Nitrogen vacancies: maximum shift of a host atom, maximum gap near the Fermi level and outward shift of the neighbours

Each row is one of 14 nitrogen vacancies. The columns give the maximum shift of a host atom, maximum gap near the Fermi level and outward shift of the neighbours. These were calculated in VASP with PBE.

```
crystal     crystal structure                                               defect  max. shift of a host atom (Å)  max. gap near the Fermi level (eV)  mean outward shift of neighbours (Å)
YAlInN3                  P3m1   N vacancy (next to 3 Al and 3 Y), cell of 23 atoms                          0.118                               0.303                                   0.1
Sc3InN4                  Pmmm            N vacancy (site 3 of 3), cell of 31 atoms                          0.152                               0.453                                   0.0
Si4GeSnN8                 R3m  N vacancy (next to 1 Ge and 3 Si), cell of 27 atoms                          0.093                               0.490                                   0.0
Al2GaIn3N6               P3m1  N vacancy (next to 1 Al and 3 In), cell of 35 atoms                          0.567                               0.606                                   0.0
Sc2Al3InN6               Amm2            N vacancy (site 2 of 6), cell of 23 atoms                          0.549                               0.803                                   0.0
ScGaN2                   R-3m                          N vacancy, cell of 27 atoms                          0.064                               0.841                                   0.1
Ga3NO3                   R-3m                          N vacancy, cell of 27 atoms                          0.104                               0.851                                   0.0
ZnSiN2                    R3m           N vacancy (next to 1 Si), cell of 27 atoms                          0.276                               1.003                                   0.0
Si2GeN4                   R3m            N vacancy (site 3 of 4), cell of 27 atoms                          0.063                               1.224                                   0.0
Ga3InN4                P6_3mc            N vacancy (site 2 of 2), cell of 31 atoms                          0.295                               1.337                                  -0.1
Ge3N4                    P31c            N vacancy (site 4 of 4), cell of 27 atoms                          0.083                               1.367                                  -0.1
AlGa2N3                 I-4m2           N vacancy (next to 4 Ga), cell of 29 atoms                          0.132                               1.914                                  -0.1
GaN                  wurtzite                          N vacancy, cell of 35 atoms                          0.051                               2.053                                   0.0
Si3N4                  P6_3/m            N vacancy (site 1 of 2), cell of 41 atoms                          0.080                               2.346                                  -0.1
```

The maximum gap near the Fermi level ranges from 0.303 eV for the N vacancy in YAlInN3 to 2.346 eV for the N vacancy in Si3N4. The maximum gap near the Fermi level and the outward shift of the neighbours tend to move in opposite directions. A larger maximum gap near the Fermi level mostly goes with a smaller outward shift of the neighbours.

The tendency does not hold for the N vacancy in ScGaN2 and the N vacancy in Sc3InN4. The maximum gap near the Fermi level of the N vacancy in ScGaN2 is larger (0.841 eV, against 0.453 eV for the N vacancy in Sc3InN4). Its outward shift of the neighbours is larger (0.1 Å, against 0.0 Å). The mean maximum gap near the Fermi level is 0.700 eV for the crystals that contain indium. There are 5 of them. The mean for all other crystals is 1.343 eV.